**Calculated substitution energy, maximum atomic spin moment and gap between filled and empty levels for point defects in crystals that contain iodine**

This table covers substitution energy, maximum atomic spin moment and gap between filled and empty levels for 10 point defects in crystals that contain iodine. The numbers come from calculations. They were run in VASP 6.6.1 with PBEsol.

| crystal | crystal structure | defect | substitution energy (eV) | max. spin moment of an atom (μB) | gap between filled and empty levels (eV) |
|---|---|---|---|---|---|
| RbKIBr | P4/mmm | S-doped, cell of 32 atoms | 2.8 | 0.49 | 0.28 |
| TlAg2I3 | Cmcm | Se-doped, cell of 24 atoms | 1.6 | 0.26 | 0.19 |
| KNaI2 | R-3m | Te-doped, cell of 28 atoms | 2.7 | 0.40 | 0.19 |
| NaAlI4 | Pnma | Mg-doped, cell of 24 atoms | 2.2 | 0.18 | 0.11 |
| Cs2PtIBr3 | Amm2 | Se-doped, cell of 28 atoms | 1.6 | 0.35 | 0.10 |
| AsI3 | – | Zr-doped, sheet, cell of 32 atoms | -2.6 | 0.47 | 0.03 |
| LiIO3 | P6_3 | W-doped, cell of 30 atoms | -3.8 | 0.17 | 0.00 |
| Cs2IBr | I4/mmm | S-doped, −0.8% biaxial strain in the (001) plane, cell of 32 atoms | 3.2 | 0.47 | 0.00 |
| Rb2IBr | P4/mmm | S-doped, cell of 32 atoms | 2.8 | 0.48 | 0.00 |
| YIO | – | F-doped, sheet, cell of 24 atoms | 1.8 | 0.08 | 0.00 |

There is no clear trend between the maximum atomic spin moment and the gap between filled and empty levels. High and low values are mixed.

The defects are neutral. Their energies refer to atoms exchanged with the pure elements.